The density and mean nearest-neighbour distance shown for these 9 crystals that contain nitrogen come from SevenNet-l3i5+D3(BJ) calculations run in SevenNet 0.13.0. The column of mean atomic mass is taken from the formula of each crystal.

```
crystal          density (g/cm³)  mean atomic mass (u)  mean nearest-neighbour distance (Å)
ScAlN2 (P-6m2)             3.559                  25.0                                2.034
SiGe2Sn3N8 (Cm)            6.638                  45.8                                1.975
ZrNCl (R-3m)               4.480                  46.9                                2.346
Si2GeN4 (Pm)               3.962                  26.4                                1.750
RbAlH8N4 (P4/n)            2.150                  12.6                                1.219
SiGe5N8 (R-3m)             6.120                  35.9                                1.915
Si3N4 (I-43d)              3.476                  20.0                                1.746
YSc5N6 (P2/m)              4.677                  33.1                                2.241
Na3V6N11 (P4bm)            3.281                  26.4                                1.920
```

At 2.346 Å, the mean nearest-neighbour distance of ZrNCl is the largest in the table. That of RbAlH8N4, at 1.219 Å, is the smallest. As a rule, the mean atomic mass is higher where the mean nearest-neighbour distance is larger, with some exceptions.

ScAlN2 runs against this: its mean nearest-neighbour distance is larger than that of SiGe5N8 (2.034 Å against 1.915 Å), yet its mean atomic mass is lower (25.0 u against 35.9 u). A further exception: YSc5N6 has a larger mean nearest-neighbour distance than SiGe2Sn3N8 (2.241 Å against 1.975 Å), while the mean atomic mass of YSc5N6 (33.1 u) is lower than that of SiGe2Sn3N8 (45.8 u).